**Computed mean nearest-neighbour distance, formation energy and density across crystals of space group P3m1 that contain phosphorus**

For 11 crystals of space group P3m1 that contain phosphorus, the mean nearest-neighbour distance, formation energy and density were calculated with PET-MAD-S 1.6+D3(BJ) using UPET 0.3.1, and the table gives the results. The mean atomic mass comes from the chemical formula, not from the calculations.

| crystal | mean nearest-neighbour distance (Å) | mean atomic mass (u) | formation energy (eV/atom) | density (g/cm³) |
|---|---|---|---|---|
| GaBPN | 1.77 | 31 | -0.55 | 4.48 |
| Al2GaP2N | 2.14 | 33 | -0.59 | 3.31 |
| InBPN | 1.81 | 43 | -0.28 | 5.17 |
| Al2GaAsP2 | 2.37 | 43 | -0.60 | 3.45 |
| Ga2PN | 2.07 | 46 | -0.36 | 4.99 |
| Ga2InP3 | 2.39 | 58 | -0.42 | 4.42 |
| AlGa2SbP2 | 2.40 | 58 | -0.35 | 4.26 |
| Zn2PBr | 2.35 | 60 | -0.54 | 4.34 |
| In2PN | 2.28 | 69 | -0.10 | 5.70 |
| Ga6As5P | 2.42 | 69 | -0.44 | 5.18 |
| PTeI | 2.79 | 95 | -0.09 | 5.33 |

Crystals with a higher mean atomic mass mostly have a larger mean nearest-neighbour distance as well. Compare In2PN with Ga2InP3: the mean atomic mass is 69 u against 58 u, while the mean nearest-neighbour distance is 2.28 Å against 2.39 Å, so In2PN has the smaller mean nearest-neighbour distance despite the higher mean atomic mass. PTeI has the largest mean nearest-neighbour distance, 2.79 Å, while GaBPN has the smallest, 1.77 Å.